Table of band gap, density, lattice parameter a and formation energy for crystals of space group I-43d

The table below lists the band gap, density, lattice parameter a and formation energy I have calculated so far for 8 crystals of space group I-43d, using r2SCAN in the unnamed plane-wave code.

| crystal | band gap (eV) | density (g/cm³) | a (Å) | formation energy (eV/atom) |
|---|---|---|---|---|
| La3Pt3Bi4 | 0.0 | 11.408 | 10.229 | -1.025 |
| La3Pd3As4 | 0.0 | 7.680 | 9.639 | -1.129 |
| Sn3N4 | 0.5 | 6.573 | 7.468 | 0.227 |
| Si3N4 | 4.7 | 3.484 | 6.443 | -1.183 |
| La3Pt3As4 | 0.0 | 9.563 | 9.669 | -1.166 |
| Zr3N4 | 1.9 | 4.933 | 7.629 | -1.588 |
| La3Au3As4 | 0.8 | 9.133 | 9.833 | -1.066 |
| Ge3N4 | 2.4 | 5.772 | 6.806 | -0.106 |

Broadly, a crystal with a larger band gap has a lower density in these results. I note an exception in La3Au3As4 compared with La3Pd3As4: its band gap is larger (0.8 eV versus 0.0 eV), while its density is higher (9.133 g/cm³ versus 7.680 g/cm³).